# Computed formation energy and maximum atomic spin moment for a set of crystals that contain nickel

Each row gives the formation energy and maximum atomic spin moment of one of 10 crystals that contain nickel, as calculated with PBE+U in VASP.

```
crystal       structure  formation energy (eV/atom)  max. spin moment of an atom (μB)
Ni2Ag2O3     P2_12_12_1                      -0.625                              1.77
EuNi5P3            Cmcm                      -0.741                              6.68
FeCo3Ni8O16         R3m                      -1.236                              4.19
K14MnNiO9            P3                      -1.319                              4.53
Ni2PO5         I4_1/amd                      -1.860                              1.65
NbNiO3               P1                      -2.124                              1.74
KNiPdF5            Imma                      -2.253                              1.83
Ba3FeNiO6          R-3c                      -2.269                              4.23
KZn3NiF9          P-6c2                      -2.572                              1.85
Rb2CaNiF6          R-3m                      -3.170                              1.85
```

Of all entries, EuNi5P3 has the largest maximum atomic spin moment, at 6.68 μB, and Ni2PO5 the smallest, at 1.65 μB. In this table, formation energy and maximum atomic spin moment show no clear relation. The 3 crystals that contain fluorine have a mean maximum atomic spin moment of 1.84 μB, the others one of 3.54 μB.